Computed transverse speed of sound, maximum zone-centre phonon frequency without LO shift and elastic constant C33 for a set of crystals of two elements

For each of the 13 crystals of two elements below, the transverse speed of sound, maximum zone-centre phonon frequency without LO shift and elastic constant C33 were calculated with SevenNet-0, using SevenNet 0.13.0.

<table>
<tr><th>crystal</th><th>transverse speed of sound (km/s)</th><th>max. phonon at Γ, no LO shift (cm⁻¹)</th><th>C33 (GPa)</th></tr>
<tr><td>GeO2 (P4_2/mnm)</td><td>4.4</td><td>775.74</td><td>443.4</td></tr>
<tr><td>V2Co (I4/mcm)</td><td>2.5</td><td>352.34</td><td>305.4</td></tr>
<tr><td>WSi2 (I4/mmm)</td><td>2.6</td><td>339.32</td><td>440.4</td></tr>
<tr><td>Co5Cu (P-6m2)</td><td>2.4</td><td>295.19</td><td>329.0</td></tr>
<tr><td>CoNi8 (I4/mmm)</td><td>3.0</td><td>284.19</td><td>288.9</td></tr>
<tr><td>NiRu2 (P-3m1)</td><td>1.8</td><td>256.90</td><td>364.2</td></tr>
<tr><td>Co5Pd (R32)</td><td>2.3</td><td>242.04</td><td>313.1</td></tr>
<tr><td>CuRh (WC type)</td><td>2.3</td><td>241.66</td><td>297.5</td></tr>
<tr><td>CoW (WC type)</td><td>2.1</td><td>220.56</td><td>541.2</td></tr>
<tr><td>RhW (WC type)</td><td>1.8</td><td>198.94</td><td>584.3</td></tr>
<tr><td>Cu4Ag5 (I4/mmm)</td><td>1.6</td><td>183.64</td><td>125.7</td></tr>
<tr><td>Ag5Au4 (I4/mmm)</td><td>1.0</td><td>120.39</td><td>124.0</td></tr>
<tr><td>Ta3Nb (P4/mmm)</td><td>0.9</td><td>120.08</td><td>223.7</td></tr>
</table>

Crystals with a higher maximum zone-centre phonon frequency without LO shift generally have a higher transverse speed of sound as well, though not without exception. The tendency does not hold for V2Co and CoNi8. Although V2Co has a higher maximum zone-centre phonon frequency without LO shift (352.34 cm⁻¹, against 284.19 cm⁻¹ for CoNi8), its transverse speed of sound of 2.5 km/s is lower than the 3.0 km/s of CoNi8. Another exception is NiRu2, whose maximum zone-centre phonon frequency without LO shift of 256.90 cm⁻¹ is higher than the 241.66 cm⁻¹ of CuRh, while its transverse speed of sound of 1.8 km/s is nonetheless lower than that of CuRh, which is 2.3 km/s. The highest transverse speed of sound here belongs to GeO2 (4.4 km/s), and the lowest to Ta3Nb (0.9 km/s).